# Calculated maximum atomic spin moment, distance to the site's neighbours and change in volume per atom of nickel-doped crystals that contain oxygen

For each of 13 nickel-doped crystals that contain oxygen, the maximum atomic spin moment, distance to the site's neighbours and change in volume per atom given in the table were obtained from PBEsol calculations carried out with VASP 6.6.1.

| crystal | crystal structure | defect | max. spin moment of an atom (μB) | mean distance to neighbours (Å) | change in volume (%) |
|---|---|---|---|---|---|
| Co3O4 | Fd-3m | Ni-doped, cell of 28 atoms | 2.284 | 1.95 | 0.3 |
| Li3AlGa2O6 | C2/m | Ni-doped, cell of 48 atoms | 0.898 | 2.19 | 1.4 |
| ZnCoO3 | R-3 | Ni-doped, cell of 40 atoms | 0.674 | 1.93 | -1.3 |
| ZnGa4CdO8 | F-43m | Ni-doped, cell of 28 atoms | 0.734 | 1.97 | -0.8 |
| NaRhO2 | R-3m | Ni-doped, +0.75% biaxial strain in the (0001) plane, cell of 28 atoms | 1.517 | 2.09 | -0.1 |
| NaFeO2 | P4_12_12 | Ni-doped, cell of 32 atoms | 3.428 | 1.85 | -0.5 |
| CrFeO3 | R-3 | Ni-doped, cell of 40 atoms | 3.720 | 1.98 | -0.3 |
| MgZn3O4 | I-42m | Ni-doped, cell of 32 atoms | 1.531 | 1.95 | -0.2 |
| MgZnCdO3 | Cm | Ni-doped, cell of 36 atoms | 1.556 | 1.95 | -0.3 |
| La2AlFeO6 | R-3 | Ni-doped, cell of 40 atoms | 1.540 | 2.00 | 1.1 |
| NaCuO | I4/mmm | Ni-doped, cell of 36 atoms | 0.749 | 1.78 | -0.2 |
| Ba2FeWO6 | Fm-3m | Ni-doped, cell of 40 atoms | 3.668 | 2.09 | -0.1 |
| InCuO2 | R-3m | Ni-doped, cell of 28 atoms | 0.923 | 1.80 | 0.0 |

Within this set, the distance to the site's neighbours offers no reliable guide to the maximum atomic spin moment. The largest maximum atomic spin moment in the table belongs to Ni-doped CrFeO3, with 3.720 μB. At the other end of the range lies Ni-doped ZnCoO3, with 0.674 μB. Although Ni-doped ZnGa4CdO8 and Ni-doped CrFeO3 are close in distance to the site's neighbours, at 1.97 Å and 1.98 Å, their maximum atomic spin moment differs markedly, being 0.734 μB and 3.720 μB respectively.